The table holds 17 crystals of space group P-6m2. It lists their density, density of states near the Fermi level and volume per atom. The unnamed code was used to compute these with r2SCAN+rVV10. The column for mean atomic mass needs no calculation. It follows directly from the formula. Some of these crystals exist only on paper. Whether all of them can be made is not shown by such calculations.

| crystal | mean atomic mass (u) | density (g/cm³) | DOS within 0.2 eV of the Fermi level (states/eV per atom) | volume per atom (Å³) |
|---|---|---|---|---|
| Co4SiGe | 56.1 | 8.73 | 0.795 | 10.7 |
| Ni4SiGe | 55.9 | 8.45 | 0.550 | 11.0 |
| Cr3Co3Ir2 | 89.7 | 13.00 | 1.004 | 11.4 |
| Mn3Cr3Ir2 | 88.2 | 12.52 | 1.196 | 11.7 |
| In2CdGeO6 | 51.1 | 6.58 | 0.074 | 12.9 |
| NiRu5 | 94.0 | 12.02 | 0.915 | 13.0 |
| AlRu5 | 88.7 | 10.94 | 0.700 | 13.5 |
| ZnSnN2 | 53.0 | 6.05 | 0.232 | 14.6 |
| InAu4 | 180.5 | 16.40 | 0.279 | 18.3 |
| InCu2Sb | 90.9 | 8.21 | 0.275 | 18.4 |
| TaReS4 | 82.6 | 7.36 | 0.637 | 18.6 |
| Al2BrN | 37.0 | 3.10 | 0.094 | 19.8 |
| Sr2NiCuP2 | 59.9 | 4.97 | 0.358 | 20.0 |
| HfGaAs2F | 83.4 | 6.84 | 0.073 | 20.2 |
| Al2IN | 48.7 | 3.91 | 0.155 | 20.7 |
| Sr2NiCuAs2 | 74.6 | 5.73 | 0.447 | 21.6 |
| CdSnTe2 | 121.6 | 5.00 | 0.228 | 40.4 |

The density of states near the Fermi level mostly grows with the density. A few crystals may break this pattern. Compare InAu4 with Co4SiGe. The density is higher for InAu4, at 16.40 g/cm³ against 8.73 g/cm³. The density of states near the Fermi level of InAu4, 0.279 states/eV per atom, is nevertheless lower than that of Co4SiGe, 0.795 states/eV per atom.